# Calculated mean nearest-neighbour distance and density for crystals with the Heusler structure that contain germanium

Using UPET with PET-OMat-S, the mean nearest-neighbour distance and density were calculated for 7 crystals with the Heusler structure that contain germanium. The table shows the results. Only the formula is needed for the mean atomic mass, so it does not depend on the calculations.

| crystal | mean nearest-neighbour distance (Å) | mean atomic mass (u) | density (g/cm³) |
|---|---|---|---|
| ZnCo2Ge | 2.4871 | 64.0 | 9.0 |
| Cu2AgGe | 2.6689 | 76.9 | 8.7 |
| MnFe2Ge | 2.4597 | 59.8 | 8.7 |
| CrCo2Ge | 2.4880 | 60.6 | 8.5 |
| LiCu2Ge | 2.5509 | 51.7 | 6.7 |
| Li2AgGe | 2.7096 | 48.6 | 5.3 |
| Li2CdGe | 2.7844 | 49.7 | 5.0 |

Of all the crystals listed, Li2CdGe has the largest mean nearest-neighbour distance (2.7844 Å) and MnFe2Ge the smallest (2.4597 Å). On the whole, the density is lower where the mean nearest-neighbour distance is larger. Compare Cu2AgGe with CrCo2Ge. The mean nearest-neighbour distance of Cu2AgGe is larger (2.6689 Å against 2.4880 Å), while its density is higher (8.7 g/cm³ against 8.5 g/cm³).